Below are the density, band gap and mean nearest-neighbour distance of 10 crystals that contain silicon, all calculated with MS2 in GPAW.

| crystal | density (g/cm³) | band gap (eV) | mean nearest-neighbour distance (Å) |
|---|---|---|---|
| WSi2 (I4/mmm) | 9.90 | 0.0 | 2.600 |
| TaSi (rock salt) | 10.39 | 0.0 | 2.557 |
| SiSn (P-3m1) | 4.63 | 0.0 | 2.534 |
| Si5Ge (P3m1) | 2.88 | 1.0 | 2.359 |
| SiGe3 (P-4m2) | 4.63 | 0.7 | 2.421 |
| Si5Ge3C4 (Pm) | 4.20 | 0.0 | 1.925 |
| TiSiO4 (F-43m) | 1.86 | 4.5 | 1.659 |
| ZrSiO4 (F-43m) | 2.17 | 5.2 | 1.684 |
| SiGe5 (P3m1) | 4.85 | 0.7 | 2.428 |
| LiGaSi (half-Heusler) | 3.42 | 0.4 | 2.547 |

On the whole, the density falls as the band gap rises in this table. SiGe5 doesn't follow this. Its band gap is larger than that of Si5Ge3C4 (0.7 eV against 0.0 eV), yet its density, 4.85 g/cm³, is higher than the 4.20 g/cm³ of Si5Ge3C4.